## Crystals that contain ruthenium: density, longitudinal speed of sound and formation energy

The density, longitudinal speed of sound and formation energy of 9 crystals that contain ruthenium were calculated with PBE in the unnamed code and are tabulated below. Mean atomic mass is fixed by the formula and needs no calculation.

```
crystal           structure  mean atomic mass (u)  density (g/cm³)  longitudinal speed of sound (km/s)  formation energy (eV/atom)
Hf3Ru2               P6_3/m                147.52           12.313                                 3.9                       -0.21
Zn2RhRu             Heusler                 83.69           10.056                                 5.1                       -0.07
TiAlRu2             Heusler                 69.25            8.150                                 6.4                       -0.74
BaCaRu2O6             Fm-3m                 47.55            6.261                                 6.5                       -1.69
AlRu              CsCl type                 64.03            7.846                                 6.6                       -0.65
CaRuO3     cubic perovskite                 37.83            5.215                                 7.0                       -1.67
Al2CoRu              P4/mmm                 53.49            7.005                                 7.0                       -0.61
Al2Ru                  Fddd                 51.68            6.110                                 7.1                       -0.70
RuB2                   Fddd                 40.90            7.571                                 8.5                       -0.13
```

Mean atomic mass and longitudinal speed of sound tend to move in opposite directions, a higher mean atomic mass mostly going with a lower longitudinal speed of sound. Al2CoRu departs from this: its mean atomic mass is higher than that of BaCaRu2O6 (53.49 u against 47.55 u), yet its longitudinal speed of sound is higher (7.0 km/s against 6.5 km/s). Hf3Ru2 has the lowest longitudinal speed of sound (3.9 km/s), and RuB2 the highest (8.5 km/s).

PBE usually gives volumes slightly larger than measured, and so densities slightly too low.